### Crystals of space group R-3m: band gaps

This table covers 9 crystals of space group R-3m. The columns give band gaps, calculated with HSE06 in VASP. Before these calculations, the structures had been relaxed with PBEsol. The mean atomic mass comes from the formula, not from the calculations.

| crystal | band gap (eV) | mean atomic mass (u) |
|---|---|---|
| Pb4SeS3 | 0.7 | 125.5 |
| GdSiO | 1.1 | 67.1 |
| BaPbCl6 | 1.5 | 69.7 |
| GaAgO2 | 2.1 | 52.4 |
| SrEu2P2O8 | 3.4 | 44.7 |
| Mg3ZnSi2O8 | 5.6 | 23.0 |
| LiGaO2 | 5.8 | 27.2 |
| NaScO2 | 5.8 | 25.0 |
| NaAlO2 | 6.8 | 20.5 |

A larger band gap mostly goes with a lower mean atomic mass. Compare LiGaO2 and Mg3ZnSi2O8. For LiGaO2, the band gap is 5.8 eV, for Mg3ZnSi2O8 it is 5.6 eV. So the band gap of LiGaO2 is larger. But the mean atomic mass of LiGaO2, 27.2 u, is higher than that of Mg3ZnSi2O8, 23.0 u. The band gap is largest for NaAlO2 (6.8 eV) and smallest for Pb4SeS3 (0.7 eV).